Band gap and layer spacing for a set of sheets that contain selenium

This section reports band gap and layer spacing of 8 sheets that contain selenium, computed with r2SCAN+rVV10 in VASP 6.6.1.

\begin{tabular}{lrrr}
\hline
crystal & form & band gap (eV) & layer spacing (Å) \\
\hline
PtSnSe2S2 & 3 layers & 1.18 & 5.8040 \\
MoSe2 & 4 layers & 1.08 & 6.5428 \\
SnSeS & 3 layers & 0.90 & 6.1183 \\
Bi2Se2S & 2 layers & 0.86 & 9.7169 \\
GeSb2Se4 & 2 layers & 0.00 & 13.2955 \\
ZrMoTe2Se2 & 2 layers & 0.00 & 7.2205 \\
GaInSe3 & 2 layers & 0.00 & 9.6322 \\
GeBi2Se4 & 2 layers & 0.00 & 13.4645 \\
\hline
\end{tabular}

The largest layer spacing in the table belongs to GeBi2Se4 (13.4645 Å), the smallest to PtSnSe2S2 (5.8040 Å). A larger layer spacing mostly goes with a smaller band gap in this set. A counterexample is Bi2Se2S against ZrMoTe2Se2: its layer spacing is larger (9.7169 Å against 7.2205 Å), but its band gap of 0.86 eV is larger than the 0.00 eV of ZrMoTe2Se2. Splitting the table by whether the crystals contain sulfur gives mean layer spacings of 7.2131 Å for those 3 crystals and 10.0311 Å for the others.